### Films that contain thallium: electron affinity, band gap and ionisation energy

This entry collects 18 films that contain thallium. For each one, the electron affinity, band gap and ionisation energy were calculated with HSE06@PBE, and the runs were done in GPAW 26.7.0. The crystal structures were relaxed beforehand with PBEsol, a different method from the one used for the values here.

| crystal | crystal structure | film | electron affinity (eV) | band gap (eV) | ionisation energy (eV) |
|---|---|---|---|---|---|
| BaTlSiH(11-20) | P3m1 | 6.8 Å | 3.42 | 0.6 | 4.00 |
| RbTlO(100) | P4/nmm | 12.7 Å | 3.02 | 0.9 | 3.93 |
| TlHgSe(001) | – | 7 Å, Tl at the surface | 3.53 | 1.0 | 4.48 |
| TlBiTe2(11-20) | R-3m | 9.0 Å | 3.67 | 1.0 | 4.68 |
| ZnTl2GeSe4(100) | I-42m | 11.9 Å | 4.84 | 1.1 | 5.94 |
| Tl3AsSe3(11-20) | R3m | 9.8 Å | 3.39 | 1.6 | 4.99 |
| InTlI2(010) | – | 12 Å, Tl at the surface | 2.64 | 1.8 | 4.39 |
| TlBiTeSe(11-20) | R3m | 4.4 Å | 3.29 | 1.8 | 5.07 |
| InTlSe2(101) | I4/mcm | 10.4 Å | 3.30 | 1.8 | 5.15 |
| RbTlTe(010) | Pnma | 5.1 Å | 1.22 | 1.9 | 3.17 |
| TlI(110) | – | 15 Å, Tl at the surface | 3.71 | 2.0 | 5.74 |
| K2Tl3I5(110) | – | 15 Å, K at the surface | 2.94 | 2.4 | 5.34 |
| InTlS2(11-20) | R-3m | 3.8 Å | 3.86 | 2.5 | 6.40 |
| TlBr(110) | rock salt | 13.9 Å | 2.72 | 3.1 | 5.77 |
| CsTlICl(110) | P4mm | 17.1 Å | 1.94 | 3.3 | 5.27 |
| KTlBr2(11-20) | P-3m1 | 9.0 Å | 2.09 | 4.1 | 6.15 |
| YTlBr4(010) | Cmmm | 5.2 Å | 2.66 | 4.4 | 7.05 |
| KTlCl2(10-10) | P-3m1 | 7.5 Å | 2.15 | 4.6 | 6.79 |

Of all entries, KTlCl2(10-10) has the largest band gap (4.6 eV) and BaTlSiH(11-20) has the smallest band gap (0.6 eV). Crystals with a larger band gap tend to have a higher ionisation energy as well, though the trend has exceptions. RbTlTe(010) runs against this trend. Its band gap is larger than that of TlBiTe2(11-20) (1.9 eV against 1.0 eV), yet its ionisation energy is lower (3.17 eV against 4.68 eV). A mean band gap of 3.9 eV is found for the 3 crystals that contain bromine, against 1.9 eV for the remaining ones.